**Films with (10-10) faces that contain selenium compared by mean nearest-neighbour distance and surface energy**

Values: mean nearest-neighbour distance and surface energy of 7 films with (10-10) faces that contain selenium, obtained from CHGNet 0.3.0 calculations run in the chgnet package.

```
crystal,crystal structure,film,mean nearest-neighbour distance (Å),surface energy (J/m²)
Cd6TeSe2S3(10-10),P31m,13.0 Å,2.580,0.15
MgCd5SeS5(10-10),P31m,18.6 Å,2.527,0.20
CrSe(10-10),NiAs type,6.5 Å,2.604,0.25
ZnSe(10-10),wurtzite,14.0 Å,2.446,0.28
Mg6Te2SeS3(10-10),P31m,12.8 Å,2.497,0.29
FeSe(10-10),NiAs type,6.6 Å,2.474,0.36
MgZnSe2(10-10),P6_3mc,10.8 Å,2.462,0.36
```

In most pairs of crystals, the one with the higher surface energy has the smaller mean nearest-neighbour distance. Compare FeSe(10-10) and ZnSe(10-10): the surface energy is 0.36 J/m² against 0.28 J/m², so higher for FeSe(10-10), but the mean nearest-neighbour distance of FeSe(10-10), 2.474 Å, is larger than the 2.446 Å of ZnSe(10-10). The mean nearest-neighbour distance ranges from 2.446 Å for ZnSe(10-10) to 2.604 Å for CrSe(10-10).